### Overview of effective hole mass and minimum direct gap for crystals of two elements

Here we collect 13 crystals of two elements and their effective hole mass and minimum direct gap. Every value was calculated with GLLB-SC, using GPAW. We relaxed the structures with r2SCAN first and then ran the calculations on them.

| crystal | hole mass (mₑ) | minimum direct gap (eV) |
|---|---|---|
| SnTe (P6_3/mmc) | 0.116 | 0.905 |
| SiGe (wurtzite) | 0.190 | 0.906 |
| SiSn (zinc blende) | 0.114 | 1.230 |
| Si5Ge (Imm2) | 0.218 | 1.464 |
| Si9Pb (I-4) | 0.227 | 1.465 |
| Ta3N5 (Imm2) | 0.749 | 2.809 |
| K3Sb (Fm-3m) | 0.889 | 2.843 |
| AuCl (I4_1/amd) | 0.593 | 3.154 |
| BP (zinc blende) | 0.282 | 4.096 |
| BaS (rock salt) | 0.693 | 4.627 |
| CaSe (rock salt) | 0.491 | 5.007 |
| RbI (rock salt) | 1.411 | 7.323 |
| Li2O (antifluorite) | 2.425 | 9.294 |

There is a rough trend that the effective hole mass is larger where the minimum direct gap is larger. CaSe and K3Sb go the other way. Although the minimum direct gap of CaSe (5.007 eV) is larger than that of K3Sb (2.843 eV), the effective hole mass of CaSe (0.491 mₑ) is smaller than that of K3Sb (0.889 mₑ). The same happens with BP and Ta3N5. Of the two, BP has the larger minimum direct gap (4.096 eV vs. 2.809 eV), while its effective hole mass (0.282 mₑ) is smaller than that of Ta3N5 (0.749 mₑ). The largest minimum direct gap in the table belongs to Li2O (9.294 eV), the smallest minimum direct gap to SnTe (0.905 eV).